The table below lists Fermi velocity and density of states near the Fermi level for 12 crystals of space group P3m1. All values were calculated with PW91 in GPAW 26.7.0. All structures had been relaxed with PBE before these calculations.

```
crystal  mean Fermi velocity (×10⁵ m/s)  DOS within 0.2 eV of the Fermi level (states/eV per atom)
TaVN2                               2.5                                                        0.4
ZrWGe                               3.6                                                        0.5
TaVC                                2.5                                                        0.4
TiNbN2                              2.8                                                        0.7
NbVCN                               3.4                                                        0.5
HfNbN2                              2.8                                                        0.7
ZrWSi                               3.8                                                        0.6
In2CO                               4.0                                                        0.2
NiPtRu2                             3.2                                                        1.3
ZrWC                                2.0                                                        0.5
NbVN2                               2.6                                                        0.6
AlFeSbN                             5.1                                                        0.6
```

The Fermi velocity does not follow the density of states near the Fermi level in any obvious way here. The Fermi velocity is highest for AlFeSbN (5.1 ×10⁵ m/s) and lowest for ZrWC (2.0 ×10⁵ m/s).